This table gives calculated surface energy and mean nearest-neighbour distance of 18 films with (001) faces. The calculations were done with r2SCAN in the unnamed plane-wave code.

```
crystal        crystal structure    film  surface energy (J/m²)  mean nearest-neighbour distance (Å)
RbF(001)               rock salt  23.0 Å                   0.19                               2.7957
KNa2SbS4(001)              I-42m   3.9 Å                   0.22                               2.5887
BaO2(001)                 I4/mmm  10.3 Å                   0.34                               1.8793
WPbO4(001)                I4_1/a  11.9 Å                   0.35                               1.9079
BaO(001)               rock salt   8.2 Å                   0.44                               2.6854
La(001)                      fcc  12.8 Å                   0.72                               3.5953
LaYO3(001)                  C2/m  11.4 Å                   0.84                               2.2787
TiO2(001)                   Pnma  13.6 Å                   0.85                               1.8324
LaNiBN(001)               P4/nmm   7.4 Å                   0.96                               1.9170
CdO(001)                P4_2/mnm   3.6 Å                   0.96                               2.0534
Au2Pd(001)                I4/mmm  12.1 Å                   1.15                               2.7984
ZrSeO(001)                 P2_13  11.6 Å                   1.27                               2.2266
RuP4(001)                    P-1   4.7 Å                   1.51                               2.2313
ZrN(001)               rock salt  15.9 Å                   1.58                               2.2591
GeO2(001)               P4_12_12  10.8 Å                   1.68                               1.7178
NbNi4P2(001)            P4_2/mnm   3.5 Å                   2.11                               2.2836
ZrSi(001)                   Pnma   5.3 Å                   2.38                               2.5647
HfVN2(001)                  Pmmn   5.1 Å                   2.54                               2.0934
```

Compared crystal by crystal, surface energy and mean nearest-neighbour distance follow no recognizable pattern.